# Table of bulk modulus and elastic constant C13 for crystals of three elements

Each row gives the calculated bulk modulus and elastic constant C13 for one of 8 crystals of three elements. The calculations used LAK, run in VASP.

| crystal | structure | bulk modulus (GPa) | C13 (GPa) |
|---|---|---|---|
| HfSiC2 | P-4m2 | 172 | 119.7 |
| YGaN2 | P-4m2 | 134 | 118.5 |
| KNbO3 | R3m | 113 | 54.6 |
| Al3As2P | I-4m2 | 78 | 54.3 |
| AlInAs2 | P-4m2 | 63 | 43.9 |
| BeSeO4 | I-4 | 36 | 33.1 |
| Al3Sb2As | P3m1 | 57 | 26.7 |
| BeTeO4 | I-4 | 25 | 21.3 |

A higher bulk modulus generally goes with a higher elastic constant C13. Compare Al3Sb2As and BeSeO4. The bulk modulus is higher for Al3Sb2As (57 GPa) than for BeSeO4 (36 GPa), while the elastic constant C13 is lower for Al3Sb2As (26.7 GPa) than for BeSeO4 (33.1 GPa). HfSiC2 shows the highest elastic constant C13 of the set, 119.7 GPa, and BeTeO4 the lowest, 21.3 GPa.